Calculations with PBE in the unnamed code supplied the elastic constant C44 and volume per atom shown here for 13 crystals of space group R-3c.

<table>
<tr><th>crystal</th><th>C44 (GPa)</th><th>volume per atom (Å³)</th></tr>
<tr><td>Al2O3</td><td>130.7</td><td>8.761</td></tr>
<tr><td>GaBO3</td><td>77.0</td><td>8.912</td></tr>
<tr><td>Ga2O3</td><td>70.9</td><td>10.060</td></tr>
<tr><td>ScBO3</td><td>73.0</td><td>10.255</td></tr>
<tr><td>InBO3</td><td>61.3</td><td>10.876</td></tr>
<tr><td>Sc2O3</td><td>83.5</td><td>11.887</td></tr>
<tr><td>LiBiO3</td><td>75.8</td><td>12.390</td></tr>
<tr><td>In2O3</td><td>55.5</td><td>13.243</td></tr>
<tr><td>Sr3LiSbO6</td><td>40.2</td><td>14.494</td></tr>
<tr><td>Y2O3</td><td>64.0</td><td>14.778</td></tr>
<tr><td>Al2S3</td><td>48.1</td><td>17.545</td></tr>
<tr><td>ScBS3</td><td>32.7</td><td>19.462</td></tr>
<tr><td>In2S3</td><td>17.7</td><td>22.931</td></tr>
</table>

Sorting by volume per atom shows a tendency: the larger the volume per atom, the lower the elastic constant C44, with some departures. Sc2O3 and Ga2O3 run against this tendency: Sc2O3 has the larger volume per atom of the two (11.887 Å³ against 10.060 Å³), yet its elastic constant C44 is higher (83.5 GPa against 70.9 GPa). Also against the trend: LiBiO3 has a larger volume per atom than InBO3 (12.390 Å³ vs. 10.876 Å³) but a higher elastic constant C44 (75.8 GPa vs. 61.3 GPa). Along the series Al2O3 8.761 Å³, Ga2O3 10.060 Å³, In2O3 13.243 Å³, only one element changes, moving down its group, and the volume per atom rises at each step. For Al2O3 and GaBO3, the volume per atom hardly differs (8.761 Å³ against 8.912 Å³), while the elastic constant C44 does (130.7 GPa against 77.0 GPa). Values of volume per atom range from 8.761 Å³ for Al2O3 up to 22.931 Å³ for In2S3.